The table lists the mean nearest-neighbour distance and density of 9 crystals that contain carbon, calculated with SevenNet-l3i5 in SevenNet 0.13.0. The mean atomic mass needs no calculation beyond the formula itself.

| crystal | structure | mean nearest-neighbour distance (Å) | density (g/cm³) | mean atomic mass (u) |
|---|---|---|---|---|
| Hf2Nb2VC5 | R3m | 2.230 | 9.53 | 65.38 |
| Si2Ge3Sn2C | Cmm2 | 2.267 | 4.95 | 65.44 |
| Si5C7 | P3m1 | 1.759 | 3.23 | 18.71 |
| Sc6In2CN | Fm-3m | 2.427 | 4.74 | 52.54 |
| Si2GeC | P-4m2 | 2.071 | 3.77 | 35.20 |
| TiTa3NbC5 | R3m | 2.221 | 11.14 | 74.37 |
| SnCO4 | P4/nbm | 1.553 | 5.99 | 32.45 |
| Si5SnC6 | P3m1 | 1.911 | 4.01 | 27.60 |
| TaNbCN | Pmn2_1 | 2.256 | 10.93 | 74.97 |

The highest density belongs to TiTa3NbC5 (11.14 g/cm³) and the lowest to Si5C7 (3.23 g/cm³). Where the mean atomic mass is higher, the density is mostly higher too. Compare Sc6In2CN with SnCO4: the mean atomic mass is 52.54 u and 32.45 u respectively, so Sc6In2CN has the higher mean atomic mass, yet its density is lower (4.74 g/cm³ against 5.99 g/cm³). Why is Sc6In2CN less dense than SnCO4 when its atoms are heavier? They take up more room, 18.40 Å³ per atom compared with 9.00 Å³. Crystals that contain niobium (3 of them) have an average density of 10.53 g/cm³, and the others one of 4.45 g/cm³. Compare Hf2Nb2VC5 and Si2Ge3Sn2C: the mean atomic mass is 65.38 u and 65.44 u, practically the same, but the density is 9.53 g/cm³ and 4.95 g/cm³.